These 12 point defects in crystals that contain nitrogen are listed with their maximum atomic spin moment and maximum gap near the Fermi level, which we calculated with PBEsol in VASP 6.6.1. Structure relaxation was done first, with PBE, and the values here build on those structures.

<table>
<tr><th>crystal</th><th>crystal structure</th><th>defect</th><th>max. spin moment of an atom (μB)</th><th>max. gap near the Fermi level (eV)</th></tr>
<tr><td>GaN</td><td>wurtzite</td><td>Ga vacancy, cell of 35 atoms</td><td>0.4</td><td>1.125</td></tr>
<tr><td>Si3Ge3N8</td><td>R3</td><td>N vacancy (next to 3 Si), cell of 27 atoms</td><td>0.1</td><td>1.619</td></tr>
<tr><td>Si4GeSnN8</td><td>Pm</td><td>Si vacancy (site 1 of 4), cell of 27 atoms</td><td>0.6</td><td>1.742</td></tr>
<tr><td>Y2Si3N4O3</td><td>P-42_1m</td><td>B-doped, cell of 48 atoms</td><td>0.1</td><td>2.302</td></tr>
<tr><td>AlGa2N3</td><td>P6_3mc</td><td>Ga vacancy (site 2 of 2), cell of 47 atoms</td><td>0.4</td><td>1.023</td></tr>
<tr><td>BN</td><td>wurtzite</td><td>B vacancy, cell of 47 atoms</td><td>0.4</td><td>4.408</td></tr>
<tr><td>Al2InN3</td><td>Cm</td><td>Al vacancy (site 2 of 4), cell of 35 atoms</td><td>0.4</td><td>1.173</td></tr>
<tr><td>GaAlN2</td><td>Cm</td><td>Ga interstitial, cell of 49 atoms</td><td>0.2</td><td>1.212</td></tr>
<tr><td>Mg2SiSnN4</td><td>I-4</td><td>Si vacancy, cell of 39 atoms</td><td>0.5</td><td>0.956</td></tr>
<tr><td>Y3In2N5</td><td>R-3m</td><td>Pb-doped, cell of 30 atoms</td><td>0.2</td><td>0.605</td></tr>
<tr><td>Si3N4</td><td>I-43d</td><td>6.25% C</td><td>0.3</td><td>2.342</td></tr>
<tr><td>Si2GeN4</td><td>Pm</td><td>Ge vacancy (site 2 of 2), cell of 27 atoms</td><td>0.6</td><td>2.838</td></tr>
</table>

Sorting by maximum atomic spin moment does not put the maximum gap near the Fermi level in any recognisable order. The B vacancy in BN has the largest maximum gap near the Fermi level in the table, 4.408 eV, while Pb-doped Y3In2N5 has the smallest, 0.605 eV.